**Results for crystals of two elements: elastic constant C11, bulk modulus and Fermi velocity**

This table summarises the elastic constant C11, bulk modulus and Fermi velocity of 19 crystals of two elements. Each value comes from an r2SCAN calculation run in the unnamed plane-wave code.

```
crystal    structure  C11 (GPa)  bulk modulus (GPa)  mean Fermi velocity (×10⁵ m/s)
Cd3Cu     Cu3Au type         95               75.54                          12.522
TaB        rock salt        586              263.58                           6.290
Ti3Zn     Cu3Au type        180              115.95                           1.956
WP           WC type        401              254.24                           7.037
ThC        rock salt        227              138.21                           4.326
CuSe     zinc blende         86               77.78                           5.360
LiHf2         I4/mmm        146               48.13                           4.086
Au3Pd     Cu3Au type        174              160.75                           9.257
Cd3Pd     Cu3Au type        111               94.89                          12.757
In2Au      CdI2 type         50               46.67                          11.548
AlPd            R-3m        226              156.98                          10.115
LaAg2         P6/mmm        105               58.29                           4.519
TiAl3         I4/mmm        209              115.50                           4.972
NbMo2         I4/mmm        435              239.60                           7.811
NbAs       NiAs type        203              156.39                           2.643
InSn       NiAs type         56               45.41                          10.609
NiW3      Cu3Au type        329              288.66                           5.504
VPt3      Cu3Au type        371              251.16                           3.153
Hf2C       CdI2 type        343              148.16                           3.585
```

Of the crystals listed, TaB has the highest elastic constant C11 (586 GPa) and In2Au the lowest (50 GPa). The bulk modulus and the elastic constant C11 broadly move together: crystals with a higher bulk modulus mostly show a higher elastic constant C11. The tendency does not hold for Au3Pd and ThC. The bulk modulus is 160.75 GPa for Au3Pd and 138.21 GPa for ThC, while the elastic constant C11 is 174 GPa and 227 GPa respectively, so the elastic constant C11 of Au3Pd is lower.